The table holds transverse speed of sound and density for 7 crystals of space group R-3m. The values come from EAM calculations run in LAMMPS 22 Jul 2025. The mean atomic mass is not a calculated result. It follows from the formula.

| crystal | mean atomic mass (u) | transverse speed of sound (km/s) | density (g/cm³) |
|---|---|---|---|
| Al2Co2Cu | 47.1 | 2.503 | 5.90 |
| ZrAg | 99.5 | 1.856 | 8.10 |
| Zr2FeCu3 | 71.5 | 2.783 | 8.50 |
| Co2Ni2Pd | 68.3 | 2.592 | 9.49 |
| AgMo | 101.9 | 1.994 | 9.72 |
| Ta7Ni6 | 124.5 | 1.676 | 14.52 |
| TiW4 | 156.6 | 2.812 | 16.01 |

Transverse speed of sound ranges from 1.676 km/s for Ta7Ni6 to 2.812 km/s for TiW4. In this table, transverse speed of sound and density show no clear relation.